## Results for films with (110) faces: surface energy and work function

The following table contains the calculated surface energy and work function for 11 films with (110) faces. All values were obtained with PBEsol in Quantum ESPRESSO 7.5.

| crystal | crystal structure | film | surface energy (J/m²) | work function (eV) |
|---|---|---|---|---|
| FeCo4(110) | I4/mmm | 5.2 Å | 2.950 | 4.8 |
| SrB6(110) | Pm-3m | 14.7 Å | 3.054 | 5.0 |
| Fe(110) | bcc | 3.9 Å | 2.846 | 5.0 |
| TiAlCo2(110) | P4/mmm | 8.3 Å | 1.992 | 4.6 |
| WSiGe(110) | I4mm | 9.2 Å | 2.219 | 4.4 |
| Ti2SnBrN3(110) | P4/mmm | 10.8 Å | -0.148 | 4.5 |
| Ta(110) | bcc | 13.9 Å | 2.578 | 4.8 |
| ZrTiSi4(110) | F222 | 4.2 Å | 2.016 | 3.6 |
| InCo(110) | CsCl type | 13.0 Å | 1.342 | 4.7 |
| Ti(110) | fcc | 5.7 Å | 2.110 | 3.4 |
| Li3Ag(110) | Fm-3m | 11.3 Å | 0.662 | 3.3 |

On the whole, the work function and the surface energy rose together: crystals whose work function was larger mostly also had a higher surface energy. An exception was Ti2SnBrN3(110), whose work function of 4.5 eV exceeded the 3.4 eV of Ti(110), while its surface energy of -0.148 J/m² was lower than the 2.110 J/m² of Ti(110). InCo(110) and WSiGe(110) also ran counter to the tendency, in that InCo(110) had a larger work function than WSiGe(110) (4.7 eV and 4.4 eV, respectively) but a surface energy that was lower (1.342 J/m² compared with 2.219 J/m²).